**Effective hole mass and band gap of crystals that contain yttrium**

The effective hole mass and band gap given here for 10 crystals that contain yttrium are results of r2SCAN calculations run in VASP.

```
crystal	structure	hole mass (mₑ)	band gap (eV)
LaYAl2O6	R3	1.95	4.622
YTaSiGeO8	I-4m2	2.61	3.899
YTaO4	Cmmm	2.30	3.180
Y3NbO7	Cmmm	1.53	3.170
YAl3N4	P-43m	1.46	2.975
Ba2YInSe5	Cmc2_1	0.57	1.624
YAlIn2N4	C2/m	0.48	1.472
YSc4In3N8	Pm	0.63	1.365
YGaIn4N6	P3	1.36	1.043
YScN2	C2	0.37	0.477
```

Most crystals with a larger band gap also show a larger effective hole mass. Ba2YInSe5 and YGaIn4N6 are one exception to this tendency: Ba2YInSe5 has the larger band gap (1.624 eV against 1.043 eV), yet its effective hole mass is smaller (0.57 mₑ against 1.36 mₑ). Averaged over the 4 crystals that contain oxygen, the band gap is 3.718 eV. The remaining crystals average 1.493 eV.

Whether all of these crystals can be made is not shown by the calculations. Some exist only on paper.